Here are the linear thermal expansion coefficient at 300 K, maximum zone-centre phonon frequency without LO shift and longitudinal speed of sound for 9 crystals with the Heusler structure that contain tin. All values were calculated with PET-OMAD-S, using UPET 0.3.1.

| crystal | linear thermal expansion at 300 K (×10⁻⁶/K) | max. phonon at Γ, no LO shift (cm⁻¹) | longitudinal speed of sound (km/s) |
|---|---|---|---|
| LuPd2Sn | 18.7 | 131 | 3.74 |
| LuNi2Sn | 16.9 | 163 | 4.12 |
| LuRu2Sn | 9.1 | 172 | 4.65 |
| HfNi2Sn | 14.7 | 173 | 4.41 |
| YPd2Sn | 20.3 | 174 | 4.03 |
| YCu2Sn | 17.2 | 187 | 4.15 |
| ZrNi2Sn | 16.4 | 191 | 4.85 |
| ScNi2Sn | 15.0 | 247 | 5.10 |
| MgNi2Sn | 16.3 | 288 | 4.93 |

Looking down the columns, the crystals with the higher longitudinal speed of sound usually have the smaller linear thermal expansion coefficient at 300 K. ZrNi2Sn and HfNi2Sn go against this. The longitudinal speed of sound of ZrNi2Sn is higher (4.85 km/s against 4.41 km/s), but its linear thermal expansion coefficient at 300 K is larger than that of HfNi2Sn (16.4 ×10⁻⁶/K against 14.7 ×10⁻⁶/K). The smallest linear thermal expansion coefficient at 300 K belongs to LuRu2Sn, at 9.1 ×10⁻⁶/K. The largest belongs to YPd2Sn, at 20.3 ×10⁻⁶/K.